Results for crystals with the wurtzite structure: band gaps

The table below lists the band gaps of 17 crystals with the wurtzite structure, calculated with PBEsol in FLEUR MaX-R8.1. Before these calculations, all structures were relaxed with LDA. The mean atomic mass requires no calculation, since it is determined by the formula alone.

| crystal | band gap (eV) | mean atomic mass (u) |
|---|---|---|
| GeSn | 0.000 | 96 |
| InAs | 0.000 | 95 |
| InN | 0.000 | 64 |
| HgS | 0.000 | 116 |
| SiGe | 0.325 | 50 |
| CdSe | 0.621 | 96 |
| ZnO | 0.761 | 41 |
| AlSb | 1.034 | 74 |
| CdS | 1.146 | 72 |
| GaP | 1.359 | 50 |
| AlAs | 1.628 | 51 |
| AlP | 1.806 | 29 |
| GaN | 2.053 | 42 |
| ZnS | 2.288 | 49 |
| MgS | 3.446 | 28 |
| AlN | 4.282 | 20 |
| BN | 4.911 | 12 |

The table shows a tendency for the mean atomic mass to be lower in crystals whose band gap is larger. The trend does not hold for AlAs and ZnO. Although the band gap of AlAs is larger, at 1.628 eV compared with 0.761 eV, its mean atomic mass is higher: 51 u against 41 u. Averaged over the 4 crystals that contain nitrogen, the band gap is 2.811 eV. For the remaining crystals the mean is 1.109 eV. The band gap falls steadily along the series BN 4.911 eV, AlN 4.282 eV, GaN 2.053 eV, InN 0.000 eV, in which one element descends its group of the periodic table.